### Calculated defect formation energy and maximum shift of a host atom of point defects in crystals that contain rhodium

For 10 point defects in crystals that contain rhodium, the defect formation energy and maximum shift of a host atom were calculated with SevenNet-0 in SevenNet and are given below.

```json
[
  {"crystal": "MgZnRh4O8", "crystal structure": "F-43m", "defect": "Mg-on-Rh antisite, cell of 28 atoms", "defect formation energy (eV)": -4.6, "max. shift of a host atom (Å)": 0.071},
  {"crystal": "Rh2Bi", "crystal structure": "antifluorite", "defect": "Rh interstitial, cell of 25 atoms", "defect formation energy (eV)": -0.8, "max. shift of a host atom (Å)": 0.046},
  {"crystal": "Al2Rh", "crystal structure": "P4/mmm", "defect": "N interstitial, cell of 25 atoms", "defect formation energy (eV)": -0.3, "max. shift of a host atom (Å)": 0.154},
  {"crystal": "CuRh2Se4", "crystal structure": "spinel", "defect": "Rh-on-Cu antisite, cell of 28 atoms", "defect formation energy (eV)": 0.2, "max. shift of a host atom (Å)": 0.016},
  {"crystal": "Al4CuRh", "crystal structure": "I422", "defect": "Cu vacancy, cell of 23 atoms", "defect formation energy (eV)": 0.4, "max. shift of a host atom (Å)": 0.113},
  {"crystal": "ThGaRh", "crystal structure": "P-62m", "defect": "Ga-on-Rh antisite (next to 3 Ga and 6 Th), cell of 27 atoms", "defect formation energy (eV)": 0.9, "max. shift of a host atom (Å)": 0.087},
  {"crystal": "Al3NiRh2", "crystal structure": "P-3m1", "defect": "Ni-on-Rh antisite, cell of 36 atoms", "defect formation energy (eV)": 1.0, "max. shift of a host atom (Å)": 0.093},
  {"crystal": "Ga2Rh5As", "crystal structure": "Pbam", "defect": "Rh-on-Ga antisite, cell of 32 atoms", "defect formation energy (eV)": 1.9, "max. shift of a host atom (Å)": 0.158},
  {"crystal": "RhO2", "crystal structure": "P4_2/mnm", "defect": "Rh vacancy, cell of 23 atoms", "defect formation energy (eV)": 2.4, "max. shift of a host atom (Å)": 0.125},
  {"crystal": "ZnCdRh4O8", "crystal structure": "F-43m", "defect": "O vacancy (next to 1 Cd and 3 Rh), cell of 27 atoms", "defect formation energy (eV)": 2.6, "max. shift of a host atom (Å)": 0.537}
]
```

Where the maximum shift of a host atom is larger, the defect formation energy is usually higher too. The N interstitial in Al2Rh has a larger maximum shift of a host atom than the Ga-on-Rh antisite in ThGaRh, 0.154 Å against 0.087 Å, but a lower defect formation energy, −0.3 eV against 0.9 eV. This runs against the trend. The Mg-on-Rh antisite in MgZnRh4O8 versus the Rh-on-Cu antisite in CuRh2Se4 is a further counterexample: the maximum shift of a host atom is larger for the Mg-on-Rh antisite in MgZnRh4O8 (0.071 Å against 0.016 Å), whereas the defect formation energy is lower for the Mg-on-Rh antisite in MgZnRh4O8 (−4.6 eV against 0.2 eV). The O vacancy in ZnCdRh4O8 has the highest defect formation energy in the table (2.6 eV), and the Mg-on-Rh antisite in MgZnRh4O8 has the lowest defect formation energy (−4.6 eV). Neutral defects only. The reference for exchanged atoms is the pure elements.